## Net spin moments per atom of crystals that contain nickel

Here you will find calculated values of the net spin moments per atom for 9 crystals that contain nickel. The calculations were done with PBE+U in GPAW 26.7.0. The geometries were not relaxed with the method used for the values here, but with PBE. Please keep in mind that the mean atomic mass follows from the formula alone and did not come out of the calculations.

```
crystal    structure  net moment per atom (μB)  mean atomic mass (u)
Nb2NiSnO8       C2/m                      0.17                    41
NiAgF4          Cmmm                      0.17                    40
NiO             R-3m                      0.00                    37
MgFe4NiO8        R3m                      0.86                    31
La2AlNiO6     P4/mmm                      0.10                    46
NaNiO2          C2/m                      0.25                    28
NiSe       rock salt                      0.00                    69
Ni2TeO        P2_1/m                      0.14                    65
CrNiO3            R3                      0.17                    32
```

Looking at the mean atomic mass and the net spin moment per atom side by side, one tends to fall as the other rises. Compare Ni2TeO with NiO. Although Ni2TeO has the higher mean atomic mass (65 u, against 37 u for NiO), its net spin moment per atom of 0.14 μB is larger than the 0.00 μB of NiO.